The table lists maximum shift of a host atom and defect formation energy for 11 nitrogen interstitials. I calculated all values with r2SCAN in the unnamed plane-wave code.

| crystal | crystal structure | defect | max. shift of a host atom (Å) | defect formation energy (eV) |
|---|---|---|---|---|
| BC2N | P222_1 | N interstitial, −0.8% biaxial strain in the (010) plane, cell of 65 atoms | 0.604 | 8.152 |
| NbN | WC type | N interstitial, cell of 55 atoms | 0.632 | 6.841 |
| Al2GaInN4 | P-42m | N interstitial, cell of 65 atoms | 0.758 | 3.850 |
| W2B | I4/mcm | N interstitial, cell of 25 atoms | 0.293 | 2.571 |
| Zr4CN3 | C2/m | N interstitial, cell of 33 atoms | 0.580 | 2.052 |
| Ba2ZnAsN | P2_1/m | N interstitial, cell of 31 atoms | 0.595 | 0.696 |
| Mo | bcc | N interstitial, cell of 33 atoms | 0.354 | 0.608 |
| ScNi2 | cubic Laves | N interstitial, cell of 25 atoms | 0.499 | -0.092 |
| YIr2Si2 | I4/mmm | N interstitial, cell of 26 atoms | 0.436 | -0.416 |
| AgMo3 | P2/m | N interstitial, cell of 25 atoms | 0.205 | -0.708 |
| TaV2 | cubic Laves | N interstitial, cell of 25 atoms | 0.488 | -2.157 |

A higher defect formation energy tends to go with a larger maximum shift of a host atom, though not in every case. The N interstitial in W2B and the N interstitial in ScNi2 go against this. The N interstitial in W2B has the higher defect formation energy (2.571 eV against -0.092 eV), yet its maximum shift of a host atom is smaller: 0.293 Å against 0.499 Å.

The maximum shift of a host atom ranges from 0.205 Å for the N interstitial in AgMo3 to 0.758 Å for the N interstitial in Al2GaInN4. The 5 crystals that contain nitrogen have a mean maximum shift of a host atom of 0.634 Å. The others average 0.379 Å. All defects here are neutral. Their energies refer to exchange of atoms with the pure elements.